The table below listed the surface energy and mean nearest-neighbour distance of 7 films with (11-20) faces, all calculated with SevenNet-l3i5 in SevenNet 0.13.0.

```
crystal           crystal structure   film  surface energy (J/m²)  mean nearest-neighbour distance (Å)
AlB2Sb2As(11-20)               P3m1  3.8 Å                   0.68                                2.171
MgSnAs2(11-20)                  R3m  6.4 Å                   0.43                                2.583
In3SbAsP(11-20)                P3m1  8.7 Å                   0.35                                2.669
TaNbC2(11-20)                 P-6m2  7.4 Å                   1.94                                2.112
MgZn3O4(11-20)                 P3m1  6.6 Å                   0.99                                1.930
LiNbS3(11-20)                   R3c  9.5 Å                   0.27                                2.324
ScAlO3(11-20)                   R-3  7.5 Å                   1.38                                1.899
```

At one end of the range stood In3SbAsP(11-20), with a mean nearest-neighbour distance of 2.669 Å, the largest mean nearest-neighbour distance in the table. At the other end stood ScAlO3(11-20), with 1.899 Å. On the whole, the mean nearest-neighbour distance was smaller where the surface energy was higher. Comparing MgSnAs2(11-20) with LiNbS3(11-20) gave a counterexample. The surface energy of MgSnAs2(11-20), 0.43 J/m², was higher than that of LiNbS3(11-20), 0.27 J/m², whereas its mean nearest-neighbour distance, 2.583 Å, was larger than the 2.324 Å found for LiNbS3(11-20).